## Calculated width of the top valence band, volume per atom, minimum direct gap and shortest interatomic distance of crystals of two elements

For each of 10 crystals of two elements the table gives width of the top valence band, volume per atom, minimum direct gap and shortest interatomic distance from PBEsol calculations run in the unnamed plane-wave code.

\begin{tabular}{lrrrrr}
\hline
crystal & structure & top valence band width (eV) & volume per atom (Å³) & minimum direct gap (eV) & shortest distance (Å) \\
\hline
K3Sb & P6\_3/mmc & 0.3 & 41.8 & 0.5 & 3.473 \\
CaSe & rock salt & 1.8 & 25.3 & 2.9 & 2.934 \\
LaBr3 & ReO3 type & 0.6 & 48.9 & 3.6 & 2.901 \\
BaO & rock salt & 1.6 & 20.7 & 1.8 & 2.745 \\
SnSe & GeS type & 1.9 & 24.5 & 0.5 & 2.730 \\
MoTe2 & 2H-MoS2 type & 1.2 & 22.7 & 0.8 & 2.688 \\
TiO2 & anatase & 0.8 & 11.3 & 2.4 & 1.928 \\
Ta2O5 & Pmmn & 0.8 & 13.8 & 2.9 & 1.881 \\
V2O5 & Pmmn & 0.7 & 12.7 & 2.1 & 1.579 \\
LiC & Immm & 0.9 & 11.4 & 3.4 & 1.257 \\
\hline
\end{tabular}

No crystal in the table exceeds SnSe in width of the top valence band (1.9 eV), and none falls below K3Sb (0.3 eV). The table shows no clear relation between minimum direct gap and width of the top valence band.